We calculate band gap and surface energy for 7 films with (110) faces that contain copper with LDA, using SIESTA, and list them below.

```
crystal,crystal structure,film,band gap (eV),surface energy (J/m²)
NiCu(110),P4/mmm,10.3 Å,0.00,2.870
Cu(110),fcc,3.8 Å,0.00,2.550
Cu2AuSn3(110),C2/m,8.2 Å,0.00,1.160
GaCuSe2(110),I-42d,5.9 Å,0.62,0.553
InCuSe2(110),I-42d,4.1 Å,1.27,0.496
InCuTe2(110),I-42d,4.4 Å,0.98,0.462
CuBr(110),zinc blende,4.0 Å,1.98,0.314
```

Sorting by surface energy roughly reverses the order by band gap: the higher the surface energy, the smaller the band gap, on the whole. Compare InCuSe2(110) with InCuTe2(110): the surface energy of InCuSe2(110) is higher at 0.496 J/m² (against 0.462 J/m²), but its band gap of 1.27 eV is larger than the 0.98 eV of InCuTe2(110). The highest surface energy belongs to NiCu(110) (2.870 J/m²), the lowest to CuBr(110) (0.314 J/m²).